**Memo on density of states near the Fermi level, Fermi velocity and maximum atomic spin moment of crystals of two elements**

I ran r2SCAN+rVV10 calculations in VASP for 17 crystals of two elements and collected their density of states near the Fermi level, Fermi velocity and maximum atomic spin moment in the table below.

\begin{tabular}{lrrrr}
\hline
crystal & structure & DOS within 0.2 eV of the Fermi level (states/eV per atom) & mean Fermi velocity (×10⁵ m/s) & max. spin moment of an atom (μB) \\
\hline
FeBr2 & CdI2 type & 0.84 & 1.5 & 3.575 \\
FePd & CsCl type & 1.09 & 3.5 & 3.321 \\
FeRu & CsCl type & 1.10 & 3.1 & 3.125 \\
MnGa & P4/mmm & 0.46 & 5.5 & 2.993 \\
CrSe2 & CdI2 type & 0.49 & 4.7 & 2.861 \\
ErTl3 & Cu3Au type & 2.34 & 2.2 & 2.538 \\
CoI2 & CdI2 type & 2.22 & 0.8 & 2.327 \\
VPt & CsCl type & 1.25 & 3.2 & 2.111 \\
ReTe2 & CdI2 type & 0.59 & 4.7 & 1.577 \\
IrRu & CsCl type & 1.14 & 5.9 & 1.367 \\
TaCo & WC type & 0.93 & 3.2 & 1.291 \\
VO2 & fluorite & 0.60 & 1.5 & 1.170 \\
AlCo & WC type & 0.48 & 5.3 & 1.022 \\
TiAu & CsCl type & 0.79 & 3.6 & 0.878 \\
CuBr2 & CdI2 type & 1.01 & 1.7 & 0.464 \\
CuO2 & Fmmm & 0.56 & 2.4 & 0.387 \\
YNi3 & Cu3Au type & 0.71 & 2.8 & 0.214 \\
\hline
\end{tabular}

No crystal in the table exceeds FeBr2 in maximum atomic spin moment (3.575 μB), and none falls below YNi3 (0.214 μB). I see no clear relation between density of states near the Fermi level and maximum atomic spin moment in this table. The 3 crystals that contain iron have a mean maximum atomic spin moment of 3.340 μB. For the others the mean is 1.514 μB.